### Crystals that contain platinum: density and maximum zone-centre phonon frequency without LO shift

Listed below are 17 crystals that contain platinum with their density and maximum zone-centre phonon frequency without LO shift, as calculated with rev-vdW-DF2 in CP2K 2026.2.

| crystal | structure | density (g/cm³) | max. phonon at Γ, no LO shift (cm⁻¹) |
|---|---|---|---|
| PtSnSe2S2 | P2/m | 6.5 | 298.2 |
| Pt2W | I4/mmm | 20.4 | 178.4 |
| PtSnSe3S | C2/m | 6.9 | 297.1 |
| TaPtSnS6 | P3m1 | 6.2 | 361.5 |
| PtWTe4 | P2/m | 9.0 | 180.3 |
| PtMoS4 | P2/m | 6.2 | 349.5 |
| TiPtSe2S2 | P2/m | 6.2 | 317.7 |
| GaPt2Bi | Pmmn | 13.6 | 220.3 |
| PtReS4 | C2/m | 7.7 | 372.7 |
| Pt2Mo | I4/mmm | 17.2 | 170.2 |
| PtSnS4 | P2/m | 5.9 | 328.5 |
| ZnPt2Sn | F-43m | 13.8 | 147.7 |
| TaPt2 | I4/mmm | 19.5 | 180.9 |
| HfPtS4 | P2/m | 6.9 | 342.1 |
| PtMoSe4 | C2/m | 7.8 | 236.3 |
| YPt3 | Cu3Au type | 16.2 | 200.2 |
| PtTe2 | CdI2 type | 9.5 | 164.5 |

No crystal in the table exceeded Pt2W in density, which came to 20.4 g/cm³, and none fell below PtSnS4, at 5.9 g/cm³. Crystals with a higher maximum zone-centre phonon frequency without LO shift tended to have a lower density. Not every crystal followed this tendency. PtReS4, with a maximum zone-centre phonon frequency without LO shift of 372.7 cm⁻¹, had a higher maximum zone-centre phonon frequency without LO shift than TiPtSe2S2 (317.7 cm⁻¹), yet its density of 7.7 g/cm³ was higher than the 6.2 g/cm³ of TiPtSe2S2.